For 16 films that contain hafnium, the table reports work function and density of states near the Fermi level as obtained from calculations with r2SCAN. These calculations were carried out in the unnamed code. All calculations start from structures that had been relaxed with PBEsol.

```
crystal          crystal structure    film  work function (eV)  DOS within 0.2 eV of the Fermi level (states/eV per atom)
Hf2Cu(001)                  I4/mmm  11.0 Å               3.905                                                      1.646
Hf3As2S3(10-10)              P-62m  18.5 Å               4.394                                                      0.114
HfTa4C5(100)                  C2/m  18.2 Å               4.463                                                      0.298
ZrHfCN(11-20)                  R3m   9.7 Å               3.081                                                      0.352
ZrHfN(100)                  Pmn2_1   6.5 Å               3.146                                                      0.799
HfSn2(0001)                 P6_222  12.6 Å               4.019                                                      0.494
ZrHfSi2(010)                P2_1/m   5.6 Å               3.775                                                      0.348
ZrHfCO(11-20)                  R3m   4.9 Å               3.442                                                      0.538
Hf2TiNbC4(010)                C2/m   7.9 Å               3.659                                                      0.283
HfRe2(10-10)              P6_3/mmc  13.6 Å               4.067                                                      0.667
HfMoAs2(010)                  Imm2   7.1 Å               4.476                                                      0.645
ZrHf4C5(110)                  C2/m   6.2 Å               3.562                                                      0.214
Hf6C5(110)                    C2/m  14.0 Å               2.890                                                      0.336
HfNbCN(11-20)                  R3m   4.8 Å               3.608                                                      0.403
Hf2V2CN3(010)                 C2/m   7.7 Å               3.633                                                      0.608
Hf2SiC(100)                 Pmn2_1   9.6 Å               4.100                                                      0.322
```

The density of states near the Fermi level ranges from 0.114 states/eV per atom for Hf3As2S3(10-10) to 1.646 states/eV per atom for Hf2Cu(001). Within this table, the density of states near the Fermi level and the work function show no evident correlation. ZrHfCN(11-20) and ZrHfSi2(010) have nearly the same density of states near the Fermi level, 0.352 states/eV per atom and 0.348 states/eV per atom. Their work functions differ clearly, at 3.081 eV and 3.775 eV.